The following table gives formation energy, volume per atom and density for 14 crystals of space group P4/mmm, as calculated by UPET 0.3.1 at the PET-OMAD-S level. Mean atomic masses are obtained from the formulas and are independent of the calculations.

| crystal | mean atomic mass (u) | formation energy (eV/atom) | volume per atom (Å³) | density (g/cm³) |
|---|---|---|---|---|
| Al7In | 38.0 | 0.07 | 17.4 | 3.63 |
| Al5W3 | 85.8 | 0.03 | 15.1 | 9.44 |
| TaAl | 104.0 | -0.23 | 16.3 | 10.58 |
| RbN3 | 31.9 | -0.24 | 19.2 | 2.76 |
| HgPt5P | 172.4 | -0.25 | 15.6 | 18.36 |
| LuYTl6 | 186.3 | -0.25 | 25.4 | 12.17 |
| YAl2InAs4 | 69.7 | -0.40 | 21.1 | 5.47 |
| Cd2SeS | 84.0 | -0.49 | 21.1 | 6.61 |
| Mg3Ag2P2S | 47.8 | -0.52 | 17.6 | 4.52 |
| LaPd2Pb | 139.7 | -0.58 | 21.7 | 10.68 |
| LaGaBi2Br3 | 123.8 | -0.66 | 32.4 | 6.35 |
| Li2PdBr4 | 62.8 | -1.02 | 24.8 | 4.21 |
| YScN2 | 40.5 | -1.91 | 12.8 | 5.24 |
| HfTi3N4 | 47.3 | -1.94 | 9.9 | 7.91 |

The highest density in the table is that of HgPt5P (18.36 g/cm³), the lowest that of RbN3 (2.76 g/cm³). In most cases, the higher the mean atomic mass, the higher the density.

The tendency does not hold for YAl2InAs4 compared with HfTi3N4. Although YAl2InAs4 has the higher mean atomic mass (69.7 u, against 47.3 u for HfTi3N4), its density of 5.47 g/cm³ is lower than the 7.91 g/cm³ of HfTi3N4. The lower density of YAl2InAs4 relative to HfTi3N4, despite heavier atoms, follows from its larger volume per atom (21.1 Å³ against 9.9 Å³).